Here are 15 crystals that contain hydrogen with their band gap, maximum zone-centre phonon frequency without LO shift and minimum optical phonon frequency. The values come from PBEsol calculations run in VASP.

```
crystal         structure  band gap (eV)  max. phonon at Γ, no LO shift (cm⁻¹)  min. optical phonon at Γ (cm⁻¹)
CsKHCl               P4mm          2.864                                 534.5                             40.5
CsNaH2               R-3m          1.983                                 791.8                             61.0
BaHCl            P6_3/mmc          2.911                                 910.8                             69.9
KHF2               I4/mcm          7.069                                1644.0                            101.4
NaAlH4             I4_1/a          4.357                                1745.6                            123.8
BaSiBH               P3m1          0.000                                1973.7                            174.3
TiCrH                Amm2          0.000                                1798.2                            178.5
MgH2               rutile          3.484                                1485.1                            182.2
KMgH3    cubic perovskite          2.371                                1212.6                            189.2
YHSe                P-6m2          1.356                                1109.8                            191.0
MgAlHC             P4/mmm          0.000                                 898.7                            193.1
TiH              P4_2/mmc          0.000                                1460.3                            195.5
ErH2             fluorite          0.000                                1108.2                            912.8
TaH2             fluorite          0.000                                1316.5                           1116.9
CrH2             fluorite          0.000                                1405.2                           1178.8
```

Crystals with a larger band gap mostly have a lower minimum optical phonon frequency, though not in every case. MgH2 and CsNaH2 go against it. The band gap of MgH2 is larger than that of CsNaH2 (3.484 eV and 1.983 eV), but the minimum optical phonon frequency of MgH2 is higher: 182.2 cm⁻¹ compared with 61.0 cm⁻¹. The 3 crystals that contain potassium have a mean band gap of 4.101 eV. The rest come to 1.174 eV.